The values in this table come from PBEsol calculations in VASP 6.6.1 and cover the formation energy and volume per atom of 13 crystals that contain cobalt. The mean atomic mass in the table follows from the formula and is not a calculated result.

```
crystal              mean atomic mass (u)  formation energy (eV/atom)  volume per atom (Å³)
NbCoSi2 (P4/mmm)                    52.00                      −0.381                12.904
Fe2Co3Pd3 (P4mm)                    75.97                      −0.007                12.319
BeGaCo2 (Heusler)                   49.15                      −0.333                10.073
TiTa2Co9 (R3m)                      78.35                      −0.276                11.357
ScCoSi (Pnma)                       43.99                      −0.907                14.171
CoB (Pnma)                          34.87                      −0.486                 7.518
Li2Co3Ni3C2 (P-4m2)                 39.08                      −0.026                10.033
CoGe (CsCl type)                    65.78                      −0.112                11.959
Co2Pt2SnSb (R3m)                   124.75                       0.012                18.197
Cd3CoO4 (Pm-3m)                     57.52                      −0.817                12.241
CoReB (Pnma)                        85.32                      −0.336                 9.735
CoNiRu2Si8 (Cm)                     45.37                      −0.496                13.501
Fe7CoNi5Pd (P4mm)                   60.70                      −0.015                11.134
```

Of all entries, Co2Pt2SnSb reaches the largest volume per atom (18.197 Å³), while CoB shows the smallest (7.518 Å³). Sorting by mean atomic mass leaves the volume per atom without a recognizable pattern.